### Results for crystals that contain molybdenum: minimum direct gaps

The minimum direct gaps reported here for 6 crystals that contain molybdenum are calculated values. They were obtained with VASP, using PBEsol. All calculations were performed on structures previously relaxed with rev-vdW-DF2. The column for the mean atomic mass contains no calculated results, since this quantity is determined by the formula.

| crystal | minimum direct gap (eV) | mean atomic mass (u) |
|---|---|---|
| WMoTe4 (P-6m2) | 0.90 | 131.70 |
| MoTe2 (P6_3/mmc) | 1.00 | 117.05 |
| WMoTe3S (Imm2) | 0.41 | 115.77 |
| Mo4Te7Se (P3m1) | 0.62 | 113.00 |
| Mo2Te3Se (P2_1/m) | 0.86 | 108.95 |
| WMoSe4 (Pmmn) | 1.11 | 99.28 |

Of the crystals listed, WMoSe4 has the largest minimum direct gap (1.11 eV) and WMoTe3S the smallest minimum direct gap (0.41 eV). When the crystals are compared by minimum direct gap, no consistent trend in the mean atomic mass is observed.